Calculated values of volume per atom and net spin moment per atom across crystals of space group R3m

For 7 crystals of space group R3m, we report the volume per atom and net spin moment per atom as obtained from calculations with PBE+U, run in VASP.

```json
[
  {"crystal": "Fe3AsO7", "volume per atom (Å³)": 12.6, "net moment per atom (μB)": 0.0},
  {"crystal": "CrAgSe2", "volume per atom (Å³)": 22.1, "net moment per atom (μB)": 0.8},
  {"crystal": "NaCr2Rh3O8", "volume per atom (Å³)": 11.8, "net moment per atom (μB)": 0.0},
  {"crystal": "Gd3MgNi14", "volume per atom (Å³)": 13.9, "net moment per atom (μB)": 1.0},
  {"crystal": "Nb4Co3O13", "volume per atom (Å³)": 15.3, "net moment per atom (μB)": 0.5},
  {"crystal": "Al3Fe2AgO8", "volume per atom (Å³)": 10.6, "net moment per atom (μB)": 0.0},
  {"crystal": "Sr4MnRe2O12", "volume per atom (Å³)": 14.0, "net moment per atom (μB)": 0.3}
]
```

A larger volume per atom mostly goes together with a larger net spin moment per atom in this set, with some exceptions. One departure from this trend is Nb4Co3O13: its volume per atom of 15.3 Å³ is larger than that of Gd3MgNi14 (13.9 Å³), yet its net spin moment per atom, 0.5 μB, is smaller than the 1.0 μB of Gd3MgNi14. A close match in volume per atom does not imply a close match in net spin moment per atom, as the comparison of Gd3MgNi14 and Sr4MnRe2O12 shows: their volumes per atom are 13.9 Å³ and 14.0 Å³, their net spin moments per atom 1.0 μB and 0.3 μB.